We calculated the density of states near the Fermi level and distance to the site's neighbours for 9 point defects in crystals that contain selenium with PBEsol in the unnamed plane-wave code. The results are given in the table.

\begin{tabular}{lrrrr}
\hline
crystal & crystal structure & defect & DOS within 0.4 eV of the Fermi level (states/eV per atom) & mean distance to neighbours (Å) \\
\hline
Ti2TaSe6 & – & 16.7\% P, sheet & 0.31 & 2.39 \\
ScInSe2 & R3m & Br-doped, cell of 28 atoms & 0.31 & 2.76 \\
ZrTiSnSe6 & – & 5.56\% I, sheet & 0.23 & 3.02 \\
In5CuSe8 & F-43m & Cd-doped, cell of 28 atoms & 0.33 & 2.76 \\
HgSn2Pb3Se6 & P-1 & Sb-doped, cell of 36 atoms & 0.19 & 2.91 \\
Cu3AsSe4 & I-42m & S-doped, cell of 32 atoms & 0.40 & 2.26 \\
Cd3SeS2 & P-3m1 & N-doped, cell of 24 atoms & 0.34 & 2.39 \\
InAgSe2 & R-3m & 12.5\% Bi & 0.34 & 2.93 \\
Mg4CdTe4Se & R-3m & 6.25\% Sb & 0.09 & 3.02 \\
\hline
\end{tabular}

The table showed a tendency for the density of states near the Fermi level to be lower in crystals whose distance to the site's neighbours was larger. Comparing InAgSe2 with 12.5% Bi with Ti2TaSe6 with 16.7% P gave a counterexample. The distance to the site's neighbours of InAgSe2 with 12.5% Bi, 2.93 Å, was larger than that of Ti2TaSe6 with 16.7% P, 2.39 Å, whereas its density of states near the Fermi level, 0.34 states/eV per atom, was higher than the 0.31 states/eV per atom found for Ti2TaSe6 with 16.7% P.